Listed here are minimum optical phonon frequency, maximum zone-centre phonon frequency without LO shift and formation energy for 12 crystals that contain aluminium. The values were obtained from calculations with SevenNet-l3i5 in SevenNet.

```
crystal           min. optical phonon at Γ (cm⁻¹)  max. phonon at Γ, no LO shift (cm⁻¹)  formation energy (eV/atom)
ZnAlCuAs2 (Pmmm)                               40                                 260.2                       0.117
AlNiWMo (F-43m)                                70                                 252.3                       0.001
MgAlCuAs2 (Pmmm)                              −36                                 262.1                      −0.011
AlGaIn3P5 (Cm)                                 72                                 403.5                      −0.344
AlGaInP3 (P3m1)                                64                                 394.4                      −0.406
TiAlPtRu (P4mm)                                87                                 376.9                      −0.934
ZrAlN2 (P-3m1)                               −117                                 685.2                      −1.019
YScAlN3 (Imm2)                               −216                                 626.9                      −1.448
AlInCu2O4 (P2/m)                               31                                 699.7                      −1.552
TiAlBi2O6 (C2/m)                             −110                                 626.3                      −2.003
TiAlO3 (R3c)                                  204                                 642.6                      −2.860
CaZrAl2O6 (R32)                              −186                                 746.7                      −3.031
```

The maximum zone-centre phonon frequency without LO shift ranges from 252.3 cm⁻¹ for AlNiWMo to 746.7 cm⁻¹ for CaZrAl2O6. Crystals with a higher maximum zone-centre phonon frequency without LO shift mostly have a lower formation energy. An exception is seen for ZrAlN2 and TiAlBi2O6: ZrAlN2 has the higher maximum zone-centre phonon frequency without LO shift of the two (685.2 cm⁻¹ against 626.3 cm⁻¹), yet its formation energy is higher (−1.019 eV/atom against −2.003 eV/atom). The 4 crystals that contain oxygen have a mean maximum zone-centre phonon frequency without LO shift of 678.8 cm⁻¹, against 407.7 cm⁻¹ for the remaining crystals.

Imaginary phonon frequencies are listed as negative values in the table. Where such values occur, the structure is not stable in the given form.